## Table of Young's modulus and elastic constant C11 for crystals that contain aluminium

The table lists the Young's modulus and elastic constant C11 of 19 crystals that contain aluminium, calculated with PBE in the unnamed code.

| crystal | structure | Young's modulus (GPa) | C11 (GPa) |
|---|---|---|---|
| KAlF4 | I-4m2 | 12.57 | 31 |
| Al4AsPS3 | P-6m2 | 41.33 | 151 |
| Al2GaTlSb4 | P-4m2 | 59.54 | 77 |
| Al5GaSb6 | P31m | 71.52 | 91 |
| Al4In4SbAs3P4 | R3m | 84.34 | 112 |
| Al3GaSe6 | R3 | 84.35 | 124 |
| AlBSb2 | R3m | 99.39 | 111 |
| Al2Ga3As4P | R3m | 104.03 | 129 |
| Al3As2P | P3m1 | 105.78 | 136 |
| AlNi6Sn2 | P-62m | 115.63 | 218 |
| ScAlAg2O4 | P-3m1 | 122.49 | 213 |
| Hf2AlCuO6 | R3 | 167.78 | 297 |
| LuSc3Al2Ga2O12 | R3 | 206.05 | 323 |
| HfNbAlC | P-3m1 | 270.39 | 303 |
| AlGaTeO6 | P-42_1m | 277.61 | 255 |
| AlGaSeO6 | P-42_1m | 281.21 | 252 |
| AlBiO3 | cubic perovskite | 286.01 | 308 |
| Al2O3 | R-3 | 305.67 | 439 |
| Sc4AlN5 | R-3m | 355.06 | 414 |

Crystals with a higher Young's modulus mostly have a higher elastic constant C11 as well. AlBSb2 and Al4AsPS3 go against this: AlBSb2 has the higher Young's modulus (99.39 GPa against 41.33 GPa), yet its elastic constant C11 is lower (111 GPa against 151 GPa).